For 10 crystals of space group Pm, the Young's modulus, bulk modulus and formation energy below were calculated with PBE+D3(BJ) in the unnamed code. The mean atomic mass needs no calculation of the crystal. The formula gives it.

| crystal | Young's modulus (GPa) | mean atomic mass (u) | bulk modulus (GPa) | formation energy (eV/atom) |
|---|---|---|---|---|
| InBi2SbTe4S2 | 46.26 | 122.9 | 35.2 | −0.308 |
| Bi4Se5S | 58.22 | 126.3 | 37.5 | −0.408 |
| ScBiSb2Te6 | 54.56 | 126.3 | 35.3 | −0.417 |
| In4TeSe2S | 36.53 | 97.1 | 25.4 | −0.439 |
| GaIn3Se4 | 40.23 | 91.3 | 27.9 | −0.487 |
| In4Se3S | 38.68 | 91.0 | 27.5 | −0.506 |
| Mo4Te3Se5 | 93.43 | 96.8 | 51.1 | −0.510 |
| ZrPtSe2S2 | 63.28 | 84.7 | 42.8 | −0.895 |
| Cd2Bi2BrClO4 | 46.89 | 82.2 | 44.6 | −1.238 |
| LaY3Ge2I4 | 39.75 | 105.8 | 26.2 | −1.453 |

The highest formation energy belongs to InBi2SbTe4S2, at −0.308 eV/atom, and the lowest formation energy to LaY3Ge2I4, at −1.453 eV/atom. As a tendency, the mean atomic mass is higher where the formation energy is higher. An exception: In4Se3S has a higher formation energy than LaY3Ge2I4 (−0.506 eV/atom against −1.453 eV/atom), and still its mean atomic mass of 91.0 u is lower than that of LaY3Ge2I4, 105.8 u.

These results say nothing about whether each crystal can be made. Some exist only on paper.